**Computed minimum optical phonon frequency, Poisson's ratio and Young's modulus across crystals of three elements**

Below are the minimum optical phonon frequency, Poisson's ratio and Young's modulus for 14 crystals of three elements, calculated with PET-OMat-S as implemented in UPET.

| crystal | structure | min. optical phonon at Γ (cm⁻¹) | Poisson's ratio | Young's modulus (GPa) |
|---|---|---|---|---|
| Zr2RuC | P6_3/mmc | 42.24 | 0.34 | 158 |
| ZrHf3N2 | Amm2 | 45.19 | 0.28 | 247 |
| BaGa4Cu3 | P4/mmm | 66.58 | 0.33 | 58 |
| Pd4Si3Ge | P2_1 | 70.47 | 0.35 | 126 |
| Co3SiSn3 | Cm | 84.90 | 0.31 | 106 |
| NbIn2Ni9 | P4/mmm | 85.78 | 0.31 | 201 |
| AlCuAg | P3m1 | 86.59 | 0.37 | 86 |
| FeNi6Pt | Cmcm | 96.39 | 0.30 | 228 |
| Zr5CN4 | R-3m | 97.96 | 0.25 | 343 |
| Co4Ni5Cu3 | Pmm2 | 101.66 | 0.32 | 201 |
| Co2NiPd | P4/mmm | 117.95 | 0.29 | 213 |
| Y2CN | R-3m | 137.39 | 0.26 | 186 |
| NiIrRu | I4mm | 152.78 | 0.26 | 375 |
| Ti5C2N3 | C2/m | 232.34 | 0.20 | 441 |

There is a general tendency for the Young's modulus to be lower where the Poisson's ratio is higher, with some exceptions. This does not hold for FeNi6Pt and Y2CN: the Poisson's ratio of FeNi6Pt is higher (0.30 compared with 0.26), but its Young's modulus is higher, 228 GPa against 186 GPa. The same happens with Zr2RuC and Co3SiSn3, where Zr2RuC has a higher Poisson's ratio of 0.34 against 0.31 for Co3SiSn3 and still ends up with a higher Young's modulus, 158 GPa as opposed to 106 GPa. Ti5C2N3 has the highest Young's modulus in the table at 441 GPa, while BaGa4Cu3 has the lowest at 58 GPa. Averaged over the 4 entries that contain nitrogen, the Young's modulus is 304 GPa, while the remaining crystals average 175 GPa.